Below are the band gap, mean nearest-neighbour distance and density for 12 crystals of space group P-43m, calculated with PBEsol as implemented in GPAW. The mean atomic mass does not depend on the calculations at all, as it is fixed by the formula.

```
crystal,band gap (eV),mean nearest-neighbour distance (Å),mean atomic mass (u),density (g/cm³)
Mg3Cu3Bi4,0.00,2.741,109.95,6.988
Hg4Te3Se,0.00,2.740,158.02,7.931
Mg3Cu3Sb4,0.00,2.657,75.06,5.237
Na3AgI4,2.85,2.906,85.56,3.456
Cs4BrN,0.00,2.890,104.26,2.624
Mg3Cu3As4,0.00,2.492,56.32,4.765
Zn3CdO4,0.23,2.004,46.57,6.067
In4As3N,0.00,2.382,87.26,5.943
Si3GeC4,1.51,1.905,25.62,3.942
Mg3Cu3P4,0.00,2.401,38.74,3.665
AlB3N4,3.43,1.637,14.43,3.436
Cu3BiS4,0.00,2.314,65.98,5.518
```

Looking at the mean nearest-neighbour distance, the extremes are Na3AgI4 at 2.906 Å and AlB3N4 at 1.637 Å. As a rough rule in this table, the mean nearest-neighbour distance is larger for crystals whose mean atomic mass is higher, although not every pair follows it. One pair that goes against the trend is Hg4Te3Se and Na3AgI4. The mean atomic mass is 158.02 u for Hg4Te3Se and 85.56 u for Na3AgI4, while the mean nearest-neighbour distance is 2.740 Å and 2.906 Å, so the mean nearest-neighbour distance of Hg4Te3Se is smaller despite its higher mean atomic mass. Going down the group in the series Mg3Cu3P4 2.401 Å, Mg3Cu3As4 2.492 Å, Mg3Cu3Sb4 2.657 Å, Mg3Cu3Bi4 2.741 Å, the mean nearest-neighbour distance rises at every step.